**Surface energy, minimum direct gap, ionisation energy and mean nearest-neighbour distance of films with (10-10) faces**

The table lists surface energy, minimum direct gap, ionisation energy and mean nearest-neighbour distance for 12 films with (10-10) faces. All values were calculated with PBE in the unnamed plane-wave code.

| crystal | crystal structure | film | surface energy (J/m²) | minimum direct gap (eV) | ionisation energy (eV) | mean nearest-neighbour distance (Å) |
|---|---|---|---|---|---|---|
| SiO2(10-10) | P3_121 | 7.2 Å | 2.389 | 2.0 | 7.5 | 1.5693 |
| ZnO(10-10) | wurtzite | 8.5 Å | 0.831 | 1.0 | 5.8 | 1.9222 |
| Sc2InN3(10-10) | P-3m1 | 8.4 Å | 2.604 | 0.3 | 3.7 | 2.0957 |
| ZnS(10-10) | P6_3mc | 6.7 Å | 0.451 | 2.1 | 5.9 | 2.2581 |
| AlAs(10-10) | wurtzite | 13.9 Å | 0.622 | 1.6 | 5.3 | 2.4492 |
| GaAs(10-10) | wurtzite | 17.5 Å | 0.481 | 0.6 | 4.8 | 2.4635 |
| CdS(10-10) | wurtzite | 7.3 Å | 0.309 | 1.6 | 6.0 | 2.4818 |
| KBiS2(10-10) | R-3m | 4.8 Å | 0.350 | 0.5 | 4.1 | 2.6833 |
| CaLiAs(10-10) | P-62m | 18.6 Å | 0.906 | 0.9 | 3.0 | 2.8013 |
| MgTe(10-10) | NiAs type | 18.3 Å | 0.405 | 1.4 | 5.6 | 2.9529 |
| SnPb2Te2Se(10-10) | P-3m1 | 15.7 Å | 0.290 | 0.6 | 4.4 | 3.0228 |
| Cs2BrCl(10-10) | R-3m | 5.9 Å | 0.145 | 3.9 | 5.4 | 3.4478 |

As a rule, the entries with a larger minimum direct gap are also those with a higher ionisation energy. Compare Cs2BrCl(10-10) with CdS(10-10). Cs2BrCl(10-10) has the larger minimum direct gap, 3.9 eV against 1.6 eV, and still its ionisation energy of 5.4 eV is lower than the 6.0 eV of CdS(10-10).